The table lists effective electron mass, density and band gap for 14 crystals of space group P2_1/m, calculated with PBEsol in GPAW.

| crystal | electron mass (mₑ) | density (g/cm³) | band gap (eV) |
|---|---|---|---|
| CsGeCl3 | 1.287 | 3.17 | 3.65 |
| AgBi2S3Cl | 0.320 | 6.92 | 0.54 |
| LaLuO3 | 1.346 | 8.46 | 3.86 |
| Cs2HfS3 | 0.705 | 5.25 | 1.45 |
| AgBi2S3Br | 0.296 | 7.15 | 0.58 |
| TaVO5 | 2.627 | 5.74 | 1.53 |
| GeSn2N4 | 0.128 | 5.73 | 0.55 |
| AlBiS3 | 0.410 | 4.79 | 1.35 |
| CaTeO3 | 0.994 | 4.72 | 2.83 |
| Na3MnAsCO7 | 0.520 | 3.28 | 1.01 |
| PbSO3 | 0.695 | 6.60 | 3.22 |
| SiGe | 0.258 | 3.90 | 0.40 |
| Ba2IBrF2 | 0.477 | 5.44 | 4.02 |
| Rb2Li2SeS | 0.280 | 3.36 | 2.57 |

At 2.627 mₑ, the effective electron mass of TaVO5 is the largest effective electron mass in the table. At 0.128 mₑ, that of GeSn2N4 is the smallest effective electron mass. In most cases a crystal with a larger effective electron mass also has a larger band gap. Compared with Ba2IBrF2, TaVO5 has the larger effective electron mass (2.627 mₑ against 0.477 mₑ), yet its band gap of 1.53 eV is smaller than the 4.02 eV of Ba2IBrF2. The 5 crystals that contain oxygen have a mean effective electron mass of 1.236 mₑ, the others one of 0.462 mₑ. With effective electron mass values of 0.705 mₑ and 0.695 mₑ, Cs2HfS3 and PbSO3 are close, yet their band gap differs clearly: 1.45 eV against 3.22 eV.